The table below lists the outward shift of the neighbours and maximum gap near the Fermi level of 12 point defects in crystals that contain copper, all of which I calculated with PBE in VASP.

| crystal | crystal structure | defect | mean outward shift of neighbours (Å) | max. gap near the Fermi level (eV) |
|---|---|---|---|---|
| AlGaCu2O4 | P-3m1 | Cu vacancy, cell of 31 atoms | 0.05 | 1.5 |
| CuRhO2 | R-3m | Cu vacancy, cell of 27 atoms | 0.09 | 0.6 |
| GaInCu2S4 | I-4 | Ga-on-In antisite, cell of 32 atoms | -0.15 | 0.3 |
| KCuH3 | I4/mcm | Cu vacancy, cell of 29 atoms | 0.63 | 1.0 |
| AlCuSe2 | I-42d | Al-on-Cu antisite, cell of 32 atoms | 0.06 | 0.7 |
| ScCuS2 | P3m1 | Cu vacancy, cell of 35 atoms | 0.02 | 1.0 |
| LiCuO | Cmme | Li-on-Cu antisite, cell of 24 atoms | -0.02 | 1.3 |
| Cu2O | Pn-3m | Cu vacancy, cell of 23 atoms | -0.08 | 0.6 |
| CuScO2 | P6_3/mmc | Cu vacancy, cell of 31 atoms | 0.10 | 2.7 |
| TaCu3S4 | P-43m | Cu-on-Ta antisite, cell of 32 atoms | -0.04 | 1.5 |
| TaCu3Se4 | P-43m | Cu vacancy, cell of 31 atoms | 0.02 | 1.6 |
| CuI | zinc blende | Cu-on-I antisite, cell of 32 atoms | -0.19 | 1.5 |

Comparing the outward shift of the neighbours with the maximum gap near the Fermi level, I did not see a consistent pattern in these crystals. I found the largest maximum gap near the Fermi level for the Cu vacancy in CuScO2, at 2.7 eV, while the smallest belongs to the Ga-on-In antisite in GaInCu2S4, at 0.3 eV.